**Point defects in crystals that contain tellurium: change in volume per atom and distance to the site's neighbours**

We ran rev-vdW-DF2 calculations in CP2K for 9 point defects in crystals that contain tellurium and report their change in volume per atom and distance to the site's neighbours in the following table.

```
crystal     crystal structure                      defect  change in volume (%)  mean distance to neighbours (Å)
ZrTeSe                  P-6m2                      25% As                  −3.8                            2.631
PdTe2                    Pa-3  As-doped, cell of 24 atoms                  −1.4                            2.690
HgCdTe2                 P-4m2  Se-doped, cell of 32 atoms                  −1.2                            2.727
TaWTe4                  P-6m2  Nb-doped, cell of 24 atoms                  −0.4                            2.815
TaWTe2Se2                P3m1                       25% I                   0.2                            2.887
ZnCu2GeTe4                I-4  Au-doped, cell of 40 atoms                   0.2                            2.723
Bi3TeSe2                 P3m1                    8.33% Cl                   0.4                            3.044
HfTe2               CdI2 type                    11.1% Lu                   0.9                            2.977
GaAgTe2                 I-42d                      25% Hg                   2.1                            2.849
```

At the top of the range in change in volume per atom sits GaAgTe2 with 25% Hg with 2.1 %, and at the bottom ZrTeSe with 25% As with −3.8 %. As a rule, the change in volume per atom tends to be larger where the distance to the site's neighbours is larger. An example that does not fit is Bi3TeSe2 with 8.33% Cl, whose distance to the site's neighbours (3.044 Å) is larger than that of GaAgTe2 with 25% Hg (2.849 Å), although its change in volume per atom (0.4 %) is smaller than that of GaAgTe2 with 25% Hg (2.1 %).